Films that contain sulfur, computed band gap and ionisation energy

Calculations with r2SCAN+SOC in the unnamed code gave band gap and ionisation energy for 8 films that contain sulfur. The results are listed below. The crystal structures were relaxed beforehand with r2SCAN, a different method.

| crystal | crystal structure | film | band gap (eV) | ionisation energy (eV) |
|---|---|---|---|---|
| LaHS(100) | P4/nmm | 4.1 Å | 2.877 | 5.6 |
| HgGeS(11-20) | P3m1 | 7.1 Å | 1.258 | 5.5 |
| CuSiAsS(11-20) | R3m | 3.8 Å | 1.453 | 5.5 |
| InBiS2(010) | P2_1/m | 11.1 Å | 0.628 | 5.4 |
| Cu2GeS3(100) | Imm2 | 9.4 Å | 0.398 | 5.3 |
| Ag2S(100) | P4_32_12 | 4.5 Å | 0.787 | 5.1 |
| InCdSbS(11-20) | R3m | 11.0 Å | 1.118 | 5.1 |
| CuAsS(100) | Pnma | 11.3 Å | 0.304 | 4.4 |

A higher ionisation energy mostly goes with a larger band gap. Compare InBiS2(010) and InCdSbS(11-20). For InBiS2(010), the ionisation energy is 5.4 eV, for InCdSbS(11-20) it is 5.1 eV. So the ionisation energy of InBiS2(010) is higher. But the band gap of InBiS2(010), 0.628 eV, is smaller than that of InCdSbS(11-20), 1.118 eV. The ionisation energy is highest for LaHS(100) (5.6 eV) and lowest for CuAsS(100) (4.4 eV).